The following table contains calculated change in volume per atom, substitution energy, density of states near the Fermi level and distance to the site's neighbours for 11 chromium-doped crystals. All calculations used r2SCAN and were run in the unnamed plane-wave code.

| crystal | crystal structure | defect | change in volume (%) | substitution energy (eV) | DOS within 0.4 eV of the Fermi level (states/eV per atom) | mean distance to neighbours (Å) |
|---|---|---|---|---|---|---|
| MoSi2 | I4/mmm | Cr-doped, cell of 27 atoms | -1.3 | 0.9 | 0.10 | 2.5637 |
| W2MoSi6 | Fmmm | Cr-doped, cell of 27 atoms | -1.3 | 0.4 | 0.10 | 2.5663 |
| NbN | WC type | Cr-doped, cell of 36 atoms | -1.3 | 2.3 | 0.11 | 2.1823 |
| IrO2 | P4_2/mnm | Cr-doped, cell of 24 atoms | -1.0 | -3.9 | 0.40 | 1.9505 |
| W | bcc | Cr-doped, cell of 32 atoms | -0.8 | 0.6 | 0.42 | 2.7104 |
| Ti2MoSi2 | P4/mbm | Cr-doped, cell of 30 atoms | -0.8 | 0.9 | 0.47 | 2.5072 |
| MnPd | CsCl type | Cr-doped, cell of 32 atoms | 0.0 | 0.8 | 0.48 | 2.7112 |
| Pt2WMo | Pmm2 | Cr-doped, cell of 32 atoms | -0.7 | 0.7 | 0.60 | 2.7513 |
| Mo | bcc | Cr-doped, cell of 32 atoms | -0.8 | 0.6 | 0.61 | 2.6964 |
| Ir | fcc | Cr-doped, cell of 27 atoms | -0.7 | -0.8 | 0.81 | 2.6670 |
| Ta | bcc | Cr-doped, cell of 32 atoms | -1.1 | 0.6 | 1.22 | 2.7571 |

- The distance to the site's neighbours ranges from 1.9505 Å for Cr-doped IrO2 to 2.7571 Å for Cr-doped Ta.
- In most cases, a crystal whose density of states near the Fermi level is higher also has a distance to the site's neighbours that is larger.
- The trend does not hold for Cr-doped Ir and Cr-doped MnPd. The density of states near the Fermi level is higher for Cr-doped Ir (0.81 states/eV per atom) than for Cr-doped MnPd (0.48 states/eV per atom), but the distance to the site's neighbours of Cr-doped Ir, 2.6670 Å, is smaller than the 2.7112 Å of Cr-doped MnPd.

The defects considered are neutral. Defect energies are given with respect to the pure elements as the reservoirs for added or removed atoms.